The table brings together 6 films with (111) faces that contain iron and their maximum atomic spin moment, work function and density of states near the Fermi level, every figure the result of a calculation with LDA, run in SIESTA 5.4.2. The structures used here come from an earlier relaxation with PBE, a different method from the one used for the values.

| crystal | crystal structure | film | max. spin moment of an atom (μB) | work function (eV) | DOS within 0.2 eV of the Fermi level (states/eV per atom) |
|---|---|---|---|---|---|
| Ga2Fe3Pt3(111) | – | 8 Å, Pt at the surface | 2.6 | 5.132 | 0.8 |
| Ga2Fe3Ni3(111) | – | 8 Å, Ni at the surface | 2.4 | 4.848 | 0.9 |
| GaFe3(111) | – | 8 Å, Fe at the surface | 2.5 | 4.889 | 1.0 |
| FeNi3(111) | Cu3Au type | 6.1 Å | 3.0 | 5.072 | 1.0 |
| Fe(111) | bcc | 4.9 Å | 3.0 | 3.856 | 1.2 |
| Mn3Ga2Fe3(111) | – | 8 Å, Mn at the surface | 3.2 | 4.542 | 1.3 |

- No crystal in the table has a maximum atomic spin moment above that of Mn3Ga2Fe3(111), which comes to 3.2 μB, and none falls below that of Ga2Fe3Ni3(111), at 2.4 μB.
- The maximum atomic spin moment and the density of states near the Fermi level move together for most of these crystals, a larger maximum atomic spin moment generally coming with a higher density of states near the Fermi level.
- The comparison of Ga2Fe3Pt3(111) with Ga2Fe3Ni3(111) goes against the trend. With 2.6 μB to 2.4 μB, Ga2Fe3Pt3(111) has the larger maximum atomic spin moment, but with 0.8 states/eV per atom to 0.9 states/eV per atom, its density of states near the Fermi level is the lower of the two.